## Calculated mean nearest-neighbour distance and bulk modulus for crystals with the rock-salt structure

For 15 crystals with the rock-salt structure, I calculated the mean nearest-neighbour distance and bulk modulus with LDA in VASP, and the results are in the table below.

| crystal | mean nearest-neighbour distance (Å) | bulk modulus (GPa) |
|---|---|---|
| CrN | 2.00 | 347.4 |
| AlN | 2.01 | 276.7 |
| NbN | 2.18 | 351.9 |
| HfC | 2.29 | 267.8 |
| LuN | 2.33 | 208.6 |
| YN | 2.41 | 181.2 |
| AgCl | 2.68 | 69.7 |
| ZrAs | 2.69 | 135.8 |
| GaSe | 2.69 | 73.7 |
| KH | 2.74 | 17.6 |
| InSe | 2.88 | 64.7 |
| GaTe | 2.88 | 61.4 |
| SrS | 2.96 | 58.4 |
| CeTe | 3.10 | 63.1 |
| BaSe | 3.26 | 44.3 |

On the whole, the mean nearest-neighbour distance falls as the bulk modulus rises in this table. Against this, CeTe has a higher bulk modulus than KH (63.1 GPa against 17.6 GPa), while its mean nearest-neighbour distance is larger: 3.10 Å against 2.74 Å. In terms of mean nearest-neighbour distance, the range runs from 2.00 Å for CrN up to 3.26 Å for BaSe.